# Table of calculated density and volume per atom for crystals with the rock-salt structure

The table lists the calculated density and volume per atom of 7 crystals with the rock-salt structure. All values were obtained with r2SCAN+rVV10 in the unnamed plane-wave code.

```json
[
  {"crystal": "TaC", "density (g/cm³)": 14.507, "volume per atom (Å³)": 11.04},
  {"crystal": "ScN", "density (g/cm³)": 4.329, "volume per atom (Å³)": 11.31},
  {"crystal": "ZnS", "density (g/cm³)": 5.046, "volume per atom (Å³)": 16.03},
  {"crystal": "ZnSe", "density (g/cm³)": 6.470, "volume per atom (Å³)": 18.52},
  {"crystal": "InF", "density (g/cm³)": 5.524, "volume per atom (Å³)": 20.11},
  {"crystal": "GeTe", "density (g/cm³)": 6.351, "volume per atom (Å³)": 26.18},
  {"crystal": "BiI", "density (g/cm³)": 7.531, "volume per atom (Å³)": 37.03}
]
```

The density ranges from 4.329 g/cm³ for ScN to 14.507 g/cm³ for TaC. The volume per atom does not follow the density in any clear way for these crystals. Densities follow from the mean atomic mass and the volume per atom: the mass in u is divided by the volume in Å³, and the result is multiplied by 1.6605 to convert it to g/cm³.